For 17 crystals of space group I-42d, the longitudinal speed of sound and elastic constant C44 given here were obtained from PBEsol calculations carried out with VASP. The mean atomic mass listed in the table is not a result of the calculations but follows directly from the chemical formula.

| crystal | mean atomic mass (u) | longitudinal speed of sound (km/s) | C44 (GPa) |
|---|---|---|---|
| Hg2TeS | 140 | 3.0 | 22.65 |
| CdSnSb2 | 119 | 3.4 | 24.11 |
| LiTlSe2 | 92 | 2.8 | 17.08 |
| MgHfAs2 | 88 | 3.6 | 13.23 |
| Cd2SeS | 84 | 3.9 | 24.13 |
| ZnGeAs2 | 72 | 4.8 | 52.10 |
| ZrS2 | 52 | 2.2 | 6.78 |
| ScInN2 | 47 | 6.2 | 68.11 |
| KGaS2 | 43 | 4.0 | 17.16 |
| ScCuS2 | 43 | 5.2 | 14.72 |
| AlAgO2 | 42 | 5.2 | 8.17 |
| ZnSiP2 | 39 | 7.0 | 71.93 |
| Zn2GeO4 | 38 | 5.6 | 57.59 |
| B2SeC | 28 | 9.6 | 213.47 |
| CuBO2 | 27 | 7.7 | 74.07 |
| MgSiN2 | 20 | 9.9 | 169.33 |
| B2CS | 16 | 12.8 | 249.33 |

In general, a higher elastic constant C44 goes along with a higher longitudinal speed of sound in this set. The tendency does not hold for every pair. CdSnSb2 has the higher elastic constant C44 (24.11 GPa against 8.17 GPa for AlAgO2), yet its longitudinal speed of sound of 3.4 km/s is lower than that of AlAgO2, at 5.2 km/s.

Among the 3 crystals that contain boron, the elastic constant C44 averages 178.96 GPa, whereas the others give a mean of 40.51 GPa. Among the entries, B2CS has the highest elastic constant C44 at 249.33 GPa, while ZrS2 has the lowest, at 6.78 GPa.